**Table of band gap on the k-point mesh, formation energy and volume per atom for crystals of space group Cmme**

The calculations used PBE+U as implemented in VASP. They were carried out for 14 crystals of space group Cmme. The table gives the resulting band gap on the k-point mesh, formation energy and volume per atom. Zero stands for any gap under 0.1 eV. The mean atomic mass depends only on the formula. It is not an output of the calculations.

\begin{tabular}{lrrrr}
\hline
crystal & gap on the k-point mesh (eV) & formation energy (eV/atom) & volume per atom (Å³) & mean atomic mass (u) \\
\hline
MgCrB3O7 & 3.57 & -2.70 & 8.7 & 18.4 \\
SmFeB3O7 & 2.98 & -2.88 & 9.3 & 29.2 \\
CaCrB3O7 & 2.89 & -2.92 & 9.1 & 19.7 \\
CrCdB3O7 & 2.58 & -2.50 & 9.0 & 25.7 \\
VPbB3O7 & 1.98 & -2.59 & 9.7 & 33.5 \\
TmCrSi2O7 & 1.57 & -3.16 & 10.6 & 35.4 \\
GdMnGe2O7 & 1.38 & -2.53 & 11.9 & 42.7 \\
MgGa3CoO7 & 1.29 & -1.80 & 13.2 & 33.7 \\
SrCoB3O7 & 1.24 & -2.69 & 9.4 & 24.2 \\
LaCrSi2O7 & 1.10 & -3.14 & 11.7 & 32.6 \\
LuCoGe2O7 & 0.76 & -2.36 & 11.1 & 44.7 \\
K2VCoF8 & 0.71 & -2.92 & 15.3 & 28.3 \\
LuCoSi2O7 & 0.53 & -2.93 & 10.4 & 36.6 \\
YNiSn2O7 & 0.36 & -2.19 & 12.4 & 45.2 \\
\hline
\end{tabular}

In most pairs of crystals, the one with the larger band gap on the k-point mesh has the smaller volume per atom. MgGa3CoO7 and LuCoSi2O7 go against this tendency. MgGa3CoO7 has the larger band gap on the k-point mesh, 1.29 eV against 0.53 eV. Yet its volume per atom is larger, 13.2 Å³ against 10.4 Å³.

No crystal in the table exceeds the band gap on the k-point mesh of MgCrB3O7, which is 3.57 eV. None falls below that of YNiSn2O7, which is 0.36 eV. Taken together, the 6 crystals that contain boron average 2.54 eV in band gap on the k-point mesh. The remaining crystals average 0.96 eV.